Calculated values of volume per atom, density and density of states near the Fermi level across crystals of space group Pm-3n

This table collects the calculated volume per atom, density and density of states near the Fermi level of 9 crystals of space group Pm-3n. Quantum ESPRESSO 7.5 serves for all calculations, which use PBE.

```
crystal  volume per atom (Å³)  density (g/cm³)  DOS within 0.2 eV of the Fermi level (states/eV per atom)
Nb3Ga                  17.382            8.322                                                       1.56
V3Sn                   15.253            7.390                                                       1.49
V3Ge                   13.488            6.939                                                       1.47
V3Pt                   13.891           10.398                                                       1.39
Cr3Os                  12.499           11.499                                                       1.37
V3Pb                   15.816            9.450                                                       1.35
OsMo3                  15.499           12.805                                                       1.05
Nb3Ir                  17.190           11.373                                                       0.66
Mo3Ge                  15.208            9.840                                                       0.54
```

We find no clear trend linking the volume per atom to the density across these crystals. The relation between these quantities is simple: density is the mean atomic mass divided by the volume per atom, and a factor of 1.6605 converts u/Å³ to g/cm³.